Comparing crystals that contain phosphorus by effective electron mass, effective hole mass and band gap

For 11 crystals that contain phosphorus we calculated the effective electron mass, effective hole mass and band gap with PBEsol in VASP, and the results are in the table below.

| crystal | structure | electron mass (mₑ) | hole mass (mₑ) | band gap (eV) |
|---|---|---|---|---|
| Pb2P2O7 | P2_1/c | 0.831 | 0.999 | 3.77 |
| Ga5AsP3N | Imm2 | 0.075 | 0.151 | 0.46 |
| InPO4 | Cmmm | 0.242 | 1.473 | 1.02 |
| Al4Ga4AsP7 | P3m1 | 0.314 | 0.278 | 1.06 |
| YGa7P8 | P3m1 | 0.624 | 0.328 | 0.84 |
| AlGaIn4P6 | P1 | 0.090 | 0.182 | 0.99 |
| ZnPCN | Fdd2 | 0.808 | 1.290 | 1.55 |
| Ga5As3P2 | R3m | 0.059 | 0.131 | 0.83 |
| Ga7BP8 | Pm | 0.259 | 0.276 | 0.92 |
| Ga8As5P3 | R3m | 0.061 | 0.140 | 0.76 |
| CaMgPb2P4 | P222_1 | 0.121 | 0.294 | 0.55 |

- In terms of effective hole mass, Ga5As3P2 sits at the low end with 0.131 mₑ and InPO4 at the high end with 1.473 mₑ.
- There is a rough trend that the effective electron mass is larger where the effective hole mass is larger.
- InPO4 and YGa7P8 do not follow this. The effective hole mass of InPO4 is larger (1.473 mₑ versus 0.328 mₑ), but its effective electron mass of 0.242 mₑ is smaller than the 0.624 mₑ of YGa7P8.
- Looking at the 7 crystals that contain gallium, their effective hole mass averages 0.212 mₑ. The other crystals average 1.014 mₑ.